Films with (110) faces: surface energy relative to the bulk and H2, ionisation energy and band gap

Here are 7 films with (110) faces, each with its surface energy relative to the bulk and H2, ionisation energy and band gap. None of these numbers is measured. They come from r2SCAN calculations that I ran in GPAW.

| crystal | crystal structure | film | surface energy against bulk and H2 (J/m²) | ionisation energy (eV) | band gap (eV) |
|---|---|---|---|---|---|
| Ge(110) | Ia-3 | 9.8 Å, H-capped | 0.366 | 4.404 | 0.22 |
| SiGe2Sn(110) | I-42d | 8.4 Å, H-capped | 0.349 | 4.675 | 1.41 |
| Si3Sn(110) | C2/m | 7.7 Å, H-capped | 0.266 | 5.135 | 1.89 |
| SiGe(110) | zinc blende | 7.9 Å, H-capped | 0.242 | 4.694 | 1.48 |
| Si(110) | Ia-3 | 7.0 Å, H-capped | 0.045 | 4.840 | 1.36 |
| SiC(110) | zinc blende | 4.6 Å, H-capped | −0.066 | 5.431 | 3.13 |
| C(110) | diamond | 7.5 Å, H-capped | −0.807 | 3.201 | 2.56 |

I see a general tendency for the surface energy relative to the bulk and H2 to be lower when the band gap is larger. It is a tendency, not a law. Si3Sn(110) and Si(110) break the pattern. With 1.89 eV, Si3Sn(110) has the larger band gap (against 1.36 eV for Si(110)), while its surface energy relative to the bulk and H2 of 0.266 J/m² is higher than the 0.045 J/m² of Si(110). Of all the crystals in the table, Ge(110) has the highest surface energy relative to the bulk and H2, 0.366 J/m². The lowest surface energy relative to the bulk and H2, −0.807 J/m², belongs to C(110).